Table of density of states near the Fermi level and substitution energy for point defects in crystals that contain palladium

The table lists density of states near the Fermi level and substitution energy for 8 point defects in crystals that contain palladium, calculated with PBEsol in GPAW.

```
crystal    crystal structure                      defect  DOS within 0.4 eV of the Fermi level (states/eV per atom)  substitution energy (eV)
BaPd2As2              I4/mmm  Cs-doped, cell of 25 atoms                                                        0.6                     2.424
LiGaPdCl6              P-31c  Si-doped, cell of 36 atoms                                                        0.5                    -0.012
NiPdSi                 P-62m  Ge-doped, cell of 27 atoms                                                        0.3                     0.812
PdSi                    Pnma  Ag-doped, cell of 32 atoms                                                        0.3                     1.936
Pd2As                  P-62m  Si-doped, cell of 27 atoms                                                        0.5                    -1.048
Li2CdPd              Heusler  Ga-doped, cell of 32 atoms                                                        0.3                     0.358
Pd2Ge                  P-62m  Si-doped, cell of 27 atoms                                                        0.2                    -0.410
Pd6Si2Ge               P-62m  Au-doped, cell of 27 atoms                                                        0.2                     0.762
```

The substitution energy spans from -1.048 eV for Si-doped Pd2As to 2.424 eV for Cs-doped BaPd2As2. The substitution energy and the density of states near the Fermi level show no clear relation in this table. Defect energies are for neutral defects, with atoms exchanged with the pure elements.